We calculated the maximum gap near the Fermi level and maximum atomic spin moment of 9 point defects in crystals that contain tin at the r2SCAN+D3(BJ) level with the unnamed plane-wave code. The values are listed in the table below.

```json
[
  {"crystal": "Si3SnO8", "crystal structure": "Immm", "defect": "Si vacancy (site 1 of 2), cell of 47 atoms", "max. gap near the Fermi level (eV)": 4.4, "max. spin moment of an atom (μB)": 0.409},
  {"crystal": "Si3SnC4", "crystal structure": "P-43m", "defect": "Sn vacancy, cell of 63 atoms", "max. gap near the Fermi level (eV)": 0.9, "max. spin moment of an atom (μB)": 0.289},
  {"crystal": "SnO2", "crystal structure": "rutile", "defect": "6.25% Na", "max. gap near the Fermi level (eV)": 1.6, "max. spin moment of an atom (μB)": 0.483},
  {"crystal": "Ba2TiSnO6", "crystal structure": "Fm-3m", "defect": "Ba vacancy, cell of 29 atoms", "max. gap near the Fermi level (eV)": 3.2, "max. spin moment of an atom (μB)": 0.153},
  {"crystal": "SnS2", "crystal structure": "P6_3mc", "defect": "Cu-doped, cell of 24 atoms", "max. gap near the Fermi level (eV)": 0.6, "max. spin moment of an atom (μB)": 0.269},
  {"crystal": "Ga2SnI6", "crystal structure": "R3", "defect": "In-doped, cell of 36 atoms", "max. gap near the Fermi level (eV)": 1.5, "max. spin moment of an atom (μB)": 0.332},
  {"crystal": "HfSnS4", "crystal structure": "P-3m1", "defect": "V-doped, cell of 24 atoms", "max. gap near the Fermi level (eV)": 0.3, "max. spin moment of an atom (μB)": 1.071},
  {"crystal": "MgSnO2", "crystal structure": "Cm", "defect": "N-doped, cell of 32 atoms", "max. gap near the Fermi level (eV)": 1.2, "max. spin moment of an atom (μB)": 0.194},
  {"crystal": "SnF4", "crystal structure": "I4/mmm", "defect": "In-doped, cell of 25 atoms", "max. gap near the Fermi level (eV)": 4.3, "max. spin moment of an atom (μB)": 0.289}
]
```

The values of maximum gap near the Fermi level span the interval between 0.3 eV, for V-doped HfSnS4, and 4.4 eV, for the Si vacancy in Si3SnO8. The data do not reveal any clear connection between the maximum gap near the Fermi level and the maximum atomic spin moment.